The shear modulus, elastic constant C33 and transverse speed of sound listed here for 17 crystals of three elements are calculated values (MACE-MPA-0, MACE).

```
crystal    structure  shear modulus (GPa)  C33 (GPa)  transverse speed of sound (km/s)
Ge5Sn2Pb3      I-4m2                 13.7       47.5                             1.438
KMn2As2       I4/mmm                 21.6       52.6                             2.152
VMnN           I-4m2                 73.7       83.7                             3.312
LiCuH2        P4/mmm                 39.9       93.1                             3.320
ZnHgS2          P3m1                 20.9      110.3                             1.887
Zr2HfS6        P-3m1                 58.4      138.2                             3.252
Ni2SeS          R-3m                 41.2      138.2                             2.490
RuBiO3           R3m                 42.7      163.2                             2.200
HfTaSi2         R-3m                 67.6      183.9                             2.634
La2ReO5         P4/n                 51.2      188.3                             2.604
MgTl2N2         R-3m                 31.6      196.3                             1.823
Fe6Ge2C        P-62m                 68.7      222.2                             2.880
Zr5P3C2         R-3m                106.9      260.0                             4.235
Mn2Co3Ni3      P-4m2                 99.6      271.3                             3.439
Nb2BO           R-3m                 82.1      346.6                             3.311
Zr5C2N3         R-3m                167.7      454.7                             4.923
Ti5CN4          I4/m                196.2      588.6                             6.073
```

No crystal in the table exceeds Ti5CN4 in elastic constant C33 (588.6 GPa), and none falls below Ge5Sn2Pb3 (47.5 GPa). On the whole, the shear modulus is higher for crystals whose elastic constant C33 is higher. The tendency fails for MgTl2N2 compared with VMnN. Its elastic constant C33 is higher (196.3 GPa against 83.7 GPa), but its shear modulus is lower (31.6 GPa against 73.7 GPa). Mean elastic constant C33: 381.4 GPa for the 4 crystals that contain carbon, 154.9 GPa for the remaining ones.